**Crystals that contain thallium: effective hole mass and band gap**

This table covers 11 crystals that contain thallium. Its columns give the effective hole mass and band gap. The numbers come from PBE calculations run in GPAW 26.7.0. Before these calculations, the structures were relaxed. The method used for that step was r2SCAN. Note the mean atomic mass in the table. It depends only on the formula and is not a calculation result.

| crystal | mean atomic mass (u) | hole mass (mₑ) | band gap (eV) |
|---|---|---|---|
| TlBr (Cmcm) | 142 | 0.45 | 2.1 |
| Tl3AsSeS2 (Cm) | 119 | 0.70 | 1.0 |
| Tl3AsSe3 (R3m) | 132 | 0.40 | 0.7 |
| NaTlCl3 (Fm-3m) | 67 | 0.58 | 0.8 |
| TlCl (rock salt) | 120 | 0.45 | 2.4 |
| Tl3AsSe2S (Cm) | 125 | 0.41 | 0.7 |
| TlCu2Br3 (Cmcm) | 95 | 1.15 | 1.8 |
| LiTlCl3 (Fm-3m) | 64 | 0.58 | 0.8 |
| CsTlCl3 (Fm-3m) | 89 | 0.60 | 1.0 |
| ScAlTl2F8 (I4/mmm) | 53 | 1.48 | 4.3 |
| ScTlSe2 (R-3m) | 102 | 0.24 | 0.6 |

A pattern appears when we sort by effective hole mass. As the effective hole mass becomes larger, the band gap mostly becomes larger. Some crystals may break the pattern. Take Tl3AsSeS2 and TlCl as a counterexample. Their effective hole mass values are 0.70 mₑ and 0.45 mₑ. Their band gap values are 1.0 eV and 2.4 eV. So Tl3AsSeS2 has the larger effective hole mass, but its band gap is smaller. Which crystal has the largest effective hole mass? The answer is ScAlTl2F8, with 1.48 mₑ. The smallest effective hole mass is found for ScTlSe2, with 0.24 mₑ.